The table below lists Debye temperature, linear thermal expansion coefficient at 300 K, shear modulus and maximum zone-centre phonon frequency without LO shift for 8 crystals that contain osmium, all calculated with PBEsol in VASP.

| crystal | elastic Debye temperature (K) | linear thermal expansion at 300 K (×10⁻⁶/K) | shear modulus (GPa) | max. phonon at Γ, no LO shift (cm⁻¹) |
|---|---|---|---|---|
| OsTe2 (Pa-3) | 343.69 | 6 | 95.8 | 207.9 |
| LaOs2Si2 (I4/mmm) | 353.22 | 7 | 83.7 | 400.1 |
| OsSe2 (Pa-3) | 411.30 | 6 | 115.3 | 275.7 |
| TiOs (CsCl type) | 439.13 | 6 | 142.8 | 234.3 |
| LiOsO3 (R3c) | 504.08 | 9 | 88.0 | 703.0 |
| OsS2 (Pa-3) | 529.96 | 5 | 148.6 | 467.1 |
| OsP4 (P2_1/c) | 548.26 | 5 | 116.0 | 520.5 |
| OsB2 (P6_3/mmc) | 613.37 | 4 | 193.6 | 726.0 |

On the whole, a crystal with a larger linear thermal expansion coefficient at 300 K usually has a lower shear modulus. Look at TiOs and OsP4 to see that the rule is not strict: TiOs has a larger linear thermal expansion coefficient at 300 K (6 ×10⁻⁶/K against 5 ×10⁻⁶/K), but a higher shear modulus (142.8 GPa against 116.0 GPa). Looking at the linear thermal expansion coefficient at 300 K, LiOsO3 sits at the top with 9 ×10⁻⁶/K, while OsB2 is at the bottom with 4 ×10⁻⁶/K.